## Computed volume per atom and effective electron mass in crystals that contain oxygen

For 10 crystals that contain oxygen, the volume per atom and effective electron mass were calculated with PBEsol in Quantum ESPRESSO, and the results are collected in the table.

| crystal | volume per atom (Å³) | electron mass (mₑ) |
|---|---|---|
| Ga3InCd2O8 (R-3m) | 12.0 | 0.18 |
| GeSnO4 (Cmmm) | 10.8 | 0.19 |
| Mg2ZrHfO6 (P4/mmm) | 13.4 | 0.24 |
| NbCuO3 (R-3c) | 10.9 | 0.51 |
| K3NaS2O8 (P-3m1) | 14.4 | 0.51 |
| Na3LiC2O6 (Cm) | 11.4 | 0.68 |
| TiO2 (fluorite) | 9.1 | 0.68 |
| LaScAl2O6 (P4/mmm) | 10.1 | 0.74 |
| Li3AlGa2S3O3 (P1) | 12.9 | 0.83 |
| SrMgO4 (I422) | 11.5 | 0.86 |

Of the crystals in the table, K3NaS2O8 has the largest volume per atom at 14.4 Å³, and TiO2 has the smallest, at 9.1 Å³. The volume per atom does not follow the effective electron mass in any clear way for these crystals.